The band gap and density shown here for 7 crystals of four elements were obtained by calculation, with LDA as the method and CP2K 2026.2 as the program. The mean atomic mass comes straight from the formula and is not an outcome of the calculations.

```
crystal      structure  band gap (eV)  mean atomic mass (u)  density (g/cm³)
GaInTeSe          Pbcm           0.00                    98            6.252
CdGeBr2O2         Pmm2           0.00                    63            5.766
Mn2CoNiGe2       P-6m2           0.00                    62            8.976
Si4Ge5Pb2C        P3m1           0.00                    75            6.085
HgPbSeS            R3m           0.00                   130            9.245
Sb2As2Te3S3         Cm           0.25                    87            5.739
AlGa4In3P8          Pm           0.76                    56            4.313
```

The density spans from 4.313 g/cm³ for AlGa4In3P8 up to 9.245 g/cm³ for HgPbSeS. There is an inverse tendency here: a larger band gap usually comes with a lower density.

It is usual for LDA to give slightly smaller volumes than measured. The densities are then slightly too high.